# Computed mean nearest-neighbour distance and band gap for crystals that contain aluminium

For 6 crystals that contain aluminium, we calculated the mean nearest-neighbour distance and band gap with r2SCAN+D3(BJ)-ATM+SOC, using the unnamed code, and the results are collected in the table below. The mean atomic mass is included for reference and is obtained from the formula alone, not from the calculations.

```
crystal          structure  mean nearest-neighbour distance (Å)  mean atomic mass (u)  band gap (eV)
AlSb           zinc blende                                2.664                  74.4           1.29
AlSb              wurtzite                                2.661                  74.4           1.21
Al2GaSb3              P3m1                                2.654                  81.5           0.73
AlAs              wurtzite                                2.448                  51.0           2.03
LaAlO3    cubic perovskite                                2.046                  42.8           4.03
AlIrO4              I4_1md                                1.886                  47.2           0.00
```

The values of the mean nearest-neighbour distance span from 1.886 Å, found for AlIrO4, to 2.664 Å, found for AlSb (zinc blende). In general, the mean nearest-neighbour distance is larger where the mean atomic mass is higher, although the trend is not strict. The trend does not hold for Al2GaSb3 and AlSb (zinc blende). Although the mean atomic mass of Al2GaSb3, 81.5 u, is higher than that of AlSb (zinc blende), 74.4 u, its mean nearest-neighbour distance is smaller, at 2.654 Å against 2.664 Å.